### Calculated maximum atomic spin moment, distance to the site's neighbours and change in volume per atom of point defects in crystals that contain oxygen

Each of the 19 point defects in crystals that contain oxygen below is given with its maximum atomic spin moment, distance to the site's neighbours and change in volume per atom. These were calculated with PBE in VASP 6.6.1.

| crystal | crystal structure | defect | max. spin moment of an atom (μB) | mean distance to neighbours (Å) | change in volume (%) |
|---|---|---|---|---|---|
| PbTiO3 | Cmm2 | N-doped, +1% biaxial strain in the (110) plane, cell of 30 atoms | 0.447 | 2.039 | -0.2 |
| ZrHfSi2O8 | I-4 | B-doped, cell of 24 atoms | 0.158 | 1.524 | -2.3 |
| LiCdPO4 | C2 | Tl-doped, +1.6% biaxial strain in the (110) plane, cell of 35 atoms | 0.294 | 2.421 | 1.4 |
| SiO2 | R32 | Ga-doped, cell of 27 atoms | 0.173 | 1.842 | 3.5 |
| SrFeNO2 | P4/mmm | 16.7% C | 2.229 | 1.766 | 0.8 |
| ZrO2 | P2_1/c | 12.5% N | 0.459 | 2.280 | 1.7 |
| Mg4SiGeO8 | Ima2 | Na-doped, cell of 28 atoms | 0.200 | 2.222 | 2.0 |
| Mg2SnO4 | Imma | In-doped, cell of 28 atoms | 0.200 | 2.180 | 0.6 |
| BaZrO3 | cubic perovskite | 25% Fe | 3.321 | 2.023 | -4.3 |
| LiCoO2 | P4/mmm | 12.5% F | 2.080 | 2.071 | 2.3 |
| SiSn3O8 | R-3 | N-doped, cell of 24 atoms | 0.529 | 2.053 | 0.6 |
| TaNbO5 | Pmc2_1 | 10% N | 0.535 | 2.005 | 1.3 |
| GaFeSb2O6 | R3 | Ge-doped, cell of 30 atoms | 3.927 | 1.900 | -2.5 |
| CaSc2SnO6 | R3 | Zn-doped, cell of 40 atoms | 0.114 | 2.166 | -0.4 |
| Mg3ZnO4 | P3m1 | Au-doped, cell of 32 atoms | 0.349 | 2.242 | 2.0 |
| LuBi2ClO4 | P4/mmm | 12.5% Ti | 0.661 | 1.944 | -1.6 |
| WO3 | P-42_1m | 4.17% N | 0.417 | 1.826 | 0.5 |
| VFeO4 | Cmcm | Sn-doped, cell of 36 atoms | 3.976 | 1.967 | 0.5 |
| LiRhO2 | Fd-3m | Co-doped, cell of 32 atoms | 1.975 | 2.166 | 0.8 |

Sorting these crystals by maximum atomic spin moment gives no clear order in distance to the site's neighbours. The 3 crystals that contain iron have a mean maximum atomic spin moment of 3.377 μB. The rest average 0.745 μB.